# Crystals that contain oxygen: calculated density and volume per atom

Calculated values of the density and volume per atom are presented for 13 crystals that contain oxygen. The calculations were carried out with VASP at the PBE level. The mean atomic mass requires no calculation, as it is fixed by the chemical formula.

```
crystal            density (g/cm³)  mean atomic mass (u)  volume per atom (Å³)
Bi4O (R-3m)                  10.76                   170                 26.29
Bi3SbO3 (P4/mmm)              9.84                   114                 19.21
Tl3BiO4 (P1)                  9.63                   111                 19.09
In3O2 (P-6m2)                 6.69                    75                 18.69
CaO (zinc blende)             2.57                    28                 18.12
Zn2BeO3 (I4/mmm)              3.62                    31                 14.34
SiO2 (P6_222)                 2.38                    20                 14.00
LiAl3O (P3m1)                 2.56                    21                 13.46
MnO (Pmmm)                    4.50                    35                 13.08
MgSnO2 (P-3m1)                5.60                    44                 12.98
BaErO4 (F-43m)                7.92                    61                 12.88
Nb2SiO3 (P6/mmm)              6.04                    44                 11.99
CrO2 (rutile)                 4.83                    28                  9.63
```

A higher mean atomic mass is, for the most part, accompanied by a higher density. One exception is Zn2BeO3 relative to CrO2. The mean atomic mass is 31 u for Zn2BeO3 and 28 u for CrO2, but the density of Zn2BeO3, 3.62 g/cm³, is lower than the 4.83 g/cm³ of CrO2. The atoms of Zn2BeO3 take up more room than those of CrO2 (14.34 Å³ against 9.63 Å³ per atom), and this accounts for its lower density in spite of their greater mass.